This brief covers 10 crystals that contain gallium. Their band gaps were calculated with PBE, run in GPAW. All structures were relaxed with PBEsol before these calculations. The mean atomic mass is not a calculated result but follows from the formula.

| crystal | structure | band gap (eV) | mean atomic mass (u) |
|---|---|---|---|
| YAl2GaO6 | R3 | 4.3 | 31 |
| GaAlN2 | R3m | 2.8 | 31 |
| ScGaO3 | P6_3/mmc | 2.9 | 33 |
| GaN | rock salt | 0.6 | 42 |
| Y2GaInO6 | P-6m2 | 2.4 | 46 |
| AlGa2In3P6 | C222 | 1.3 | 58 |
| ZnGa2Ni | P-3m1 | 0.0 | 66 |
| Al3Ga3InAs7 | Cm | 0.9 | 66 |
| GaPd2 | P-62m | 0.0 | 94 |
| GaInTl2Se4 | P2/m | 0.0 | 114 |

Where the mean atomic mass is higher, the band gap is mostly smaller. AlGa2In3P6 and GaN run against this: AlGa2In3P6 has the higher mean atomic mass (58 u against 42 u), yet its band gap is larger, 1.3 eV against 0.6 eV. Averaged over the 3 crystals that contain oxygen, the band gap is 3.2 eV. The remaining crystals average 0.8 eV.

Calculations of this kind do not show whether all of these crystals can be made, and some exist only on paper.